### Band gap and formation energy of crystals of space group I-4

For 14 crystals of space group I-4, the band gap and formation energy given below were obtained from PBEsol calculations performed with VASP 6.6.1.

```
crystal      band gap (eV)  formation energy (eV/atom)
BaSrCaWO6             3.04                     -2.9057
ZrHfVGeO8             0.00                     -2.8490
HfV2SiO8              0.00                     -2.7349
BaMo2PbO8             3.12                     -2.2572
ZrHf2TiSe8            0.22                     -1.0104
ZnCdNi4O8             0.00                     -0.9714
AlGaHgS4              1.79                     -0.7091
AlInHgSe4             0.89                     -0.5502
KLi3H8N4              2.24                     -0.5308
BeAg2PbSe4            0.00                     -0.2541
In2CuTe4              0.00                     -0.1842
Si4GeC5               1.36                     -0.1448
ZnCdSnPbAs4           0.00                     -0.0302
Si9C                  0.65                      0.0502
```

The band gap and the formation energy appear to be unrelated in this table. The mean band gap is 0.07 eV for the 3 crystals that contain hafnium and 1.19 eV for the rest of the set.